For 13 crystals of space group I4/mcm, the lattice parameter c and volume per atom were calculated with EAM using LAMMPS and are given below. Mean atomic masses follow from the composition and are not outputs of the calculations.

```
crystal  c (Å)  mean atomic mass (u)  volume per atom (Å³)
Co2Ag    5.197                    75                 14.46
CoMo2    4.926                    84                 14.32
NiMo2    4.902                    84                 14.19
Co2Cu    4.595                    60                 12.09
CuAg2    4.893                    93                 15.98
Co2Ni    4.546                    59                 11.75
Zr2Ni    5.176                    80                 17.78
Ta2Ni    4.916                   140                 15.43
Ta2Ag    5.319                   157                 18.37
Co2Pd    5.049                    75                 13.64
Ta2Co    4.957                   140                 15.73
Zr2Al    5.153                    70                 21.36
CuPt2    4.706                   151                 13.69
```

A larger volume per atom mostly goes with a larger lattice parameter c. CuAg2 departs from this trend: its volume per atom of 15.98 Å³ exceeds the 13.64 Å³ of Co2Pd, yet its lattice parameter c of 4.893 Å is smaller than the 5.049 Å of Co2Pd.

Crystals that contain copper, 3 in number, average 4.731 Å in lattice parameter c, while the rest average 5.014 Å. The lattice parameter c spans from 4.546 Å for Co2Ni to 5.319 Å for Ta2Ag.